Crystals of four elements compared by band gaps

This table covers 7 crystals of four elements. Its columns hold the band gaps, which we obtain from HSE06 calculations in VASP. Before these calculations, we relax the crystal structures with r2SCAN. The mean atomic mass does not come from the calculations. It follows from the formula.

```
crystal            band gap (eV)  mean atomic mass (u)
CsCdI2Br (P4/mmm)           0.87                 115.8
GaCuHg2S4 (I-42m)           1.08                  82.8
TaNbBi2O8 (P2/c)            3.96                  68.3
GaInCdS4 (P222)             2.60                  60.7
K2TaNbO6 (P4/mmm)           2.87                  44.8
YSc4GaN6 (Cm)               1.48                  35.2
AlGaB2N4 (R3m)              4.01                  21.8
```

The band gap and the mean atomic mass mostly move in opposite directions in this table. Compare TaNbBi2O8 and YSc4GaN6. The band gap of TaNbBi2O8 is larger, 3.96 eV against 1.48 eV, but its mean atomic mass is higher: 68.3 u against 35.2 u. Compare TaNbBi2O8 and AlGaB2N4. Their band gap nearly matches (3.96 eV, 4.01 eV), while the mean atomic mass clearly differs (68.3 u, 21.8 u).